# Crystals that contain zinc: Young's modulus and maximum zone-centre phonon frequency without LO shift

For 10 crystals that contain zinc, the Young's modulus and maximum zone-centre phonon frequency without LO shift given below were calculated with SevenNet-l3i5, using SevenNet 0.13.0.

| crystal | structure | Young's modulus (GPa) | max. phonon at Γ, no LO shift (cm⁻¹) |
|---|---|---|---|
| La2ZnSiO6 | P4/mmm | 203.04 | 870 |
| Zn3Cu2O5 | R3m | 44.64 | 515 |
| ZnCdCu2O4 | P4/mmm | 129.97 | 562 |
| CaZn2O3 | C2 | 68.73 | 494 |
| Zn3Te2Se | P6_3mc | 51.64 | 195 |
| Zn4SiGeO8 | I-4 | 112.80 | 850 |
| ZnAl2O4 | spinel | 246.15 | 747 |
| Ca2MgZn3O6 | R3 | 80.34 | 569 |
| Sr3ZnFe2O6 | P4/mmm | 125.42 | 467 |
| Hf2ZnO5 | Cmcm | 143.75 | 706 |

Of the crystals listed, La2ZnSiO6 has the highest maximum zone-centre phonon frequency without LO shift (870 cm⁻¹) and Zn3Te2Se the lowest (195 cm⁻¹). In general, the Young's modulus is higher where the maximum zone-centre phonon frequency without LO shift is higher. Contrary to this tendency, the Young's modulus of Zn3Cu2O5 (44.64 GPa) is lower than that of Sr3ZnFe2O6 (125.42 GPa), even though the maximum zone-centre phonon frequency without LO shift of Zn3Cu2O5 (515 cm⁻¹) is higher than that of Sr3ZnFe2O6 (467 cm⁻¹).